The table below lists the ionisation energy, electron affinity and minimum direct gap of 12 films with (0001) faces, calculated with PBE in Quantum ESPRESSO 7.5.

```
crystal         crystal structure                     film  ionisation energy (eV)  electron affinity (eV)  minimum direct gap (eV)
SnO2(0001)                 P3_121                   12.8 Å                   7.380                   5.936                    1.454
GeO2(0001)                 P3_121                    9.6 Å                   8.252                   4.777                    3.547
SiO2(0001)                 P3_221                   11.0 Å                   8.368                   4.687                    3.720
Sn(0001)                 P6_3/mmc          7.7 Å, H-capped                   4.733                   4.639                    0.153
Si2SO3(0001)                    –    7 Å, S at the surface                   7.123                   4.309                    2.813
Ge(0001)                 P6_3/mmc          6.7 Å, H-capped                   4.639                   4.044                    0.595
Si(0001)                 P6_3/mmc         12.6 Å, H-capped                   4.575                   3.818                    1.274
La2I3Cl3(0001)                  –    9 Å, I at the surface                   6.073                   3.744                    2.378
TiZnO3(0001)                  R-3                    9.4 Å                   6.406                   3.203                    3.279
SrMgCdP2(0001)                  –  15 Å, Mg at the surface                   3.829                   2.739                    1.090
CaMg2Sb2(0001)              P-3m1                    7.6 Å                   4.042                   2.562                    1.570
AlN(0001)                       –  15 Å, Al at the surface                   5.225                   1.993                    3.281
```

We can see a general tendency here: where the ionisation energy is higher, the electron affinity is mostly larger as well. Looking closely, TiZnO3(0001) and Sn(0001) do not fit the pattern. The ionisation energy is 6.406 eV for TiZnO3(0001) and 4.733 eV for Sn(0001), while the electron affinity is 3.203 eV for TiZnO3(0001) and 4.639 eV for Sn(0001), so the electron affinity of TiZnO3(0001) is smaller.